## Values of volume per atom and density in crystals that contain zirconium

For 9 crystals that contain zirconium, the volume per atom and density were calculated with MACE-MPA-0+D3(BJ) in MACE and are given below. The mean atomic mass follows directly from the composition and is not a calculated quantity.

\begin{tabular}{lrrrr}
\hline
crystal & structure & volume per atom (Å³) & density (g/cm³) & mean atomic mass (u) \\
\hline
ZrHfS4 & P2/m & 21.78 & 5.06 & 66.3 \\
Ba4Zr3HfO12 & Im-3m & 15.04 & 6.59 & 59.7 \\
Sr4ZrHf3O12 & P4/m & 13.81 & 7.03 & 58.5 \\
Ba3ZrTi2O9 & P-3m1 & 13.58 & 6.06 & 49.5 \\
Y2MgZrO6 & P2\_1/c & 12.33 & 5.24 & 38.9 \\
ZrHfTiSiO8 & P2 & 12.11 & 5.41 & 39.5 \\
ZrSn3O8 & I-42m & 11.68 & 6.82 & 47.9 \\
ZrO2 & Pca2\_1 & 11.62 & 5.87 & 41.1 \\
Zr3SiO8 & P-43m & 10.87 & 5.47 & 35.8 \\
\hline
\end{tabular}

The volume per atom ranges from 10.87 Å³ for Zr3SiO8 to 21.78 Å³ for ZrHfS4. Where the mean atomic mass is higher, the volume per atom is usually larger too. The trend does not hold for ZrSn3O8 compared with Y2MgZrO6. With a mean atomic mass of 47.9 u against 38.9 u, ZrSn3O8 still has the smaller volume per atom, 11.68 Å³ against 12.33 Å³.